## Computed density and volume per atom across crystals that contain niobium

For this exercise we computed the density and volume per atom of 7 crystals that contain niobium with PBE, using VASP 6.6.1, and collected the results in the following table.

```
crystal            density (g/cm³)  volume per atom (Å³)
ScNbFe4 (F-43m)                7.4                13.599
TaNb3N4 (Pm)                   8.2                13.050
Nb3W3C2N4 (Cm)                12.0                10.538
NaLiNb2O6 (R32)                4.5                11.533
TaNbCN (C2)                   11.1                11.243
ZrNb3Mo2C3 (P3m1)              7.9                13.987
HfTaNbN3 (Cm)                 12.4                11.031
```

- Of all the crystals here, ZrNb3Mo2C3 has the largest volume per atom (13.987 Å³), while Nb3W3C2N4 has the smallest (10.538 Å³).
- Crystals with a larger volume per atom tend to have a lower density.
- You can see an exception in ZrNb3Mo2C3 and NaLiNb2O6: ZrNb3Mo2C3 has the larger volume per atom of the two, 13.987 Å³ compared with 11.533 Å³, and still its density (7.9 g/cm³) is higher than that of NaLiNb2O6 (4.5 g/cm³).
- For ZrNb3Mo2C3, the larger volume per atom is outweighed by heavier atoms, with a mean atomic mass of 66.4 u against 31.2 u for NaLiNb2O6. Dividing mass by volume per atom then gives ZrNb3Mo2C3 the higher density.
- Grouping the crystals gives the following means for the volume per atom: 11.466 Å³ for the 4 that contain nitrogen, and 13.040 Å³ for the remainder.

Calculations of this kind do not show whether all of these crystals can actually be made, and some of them exist only on paper.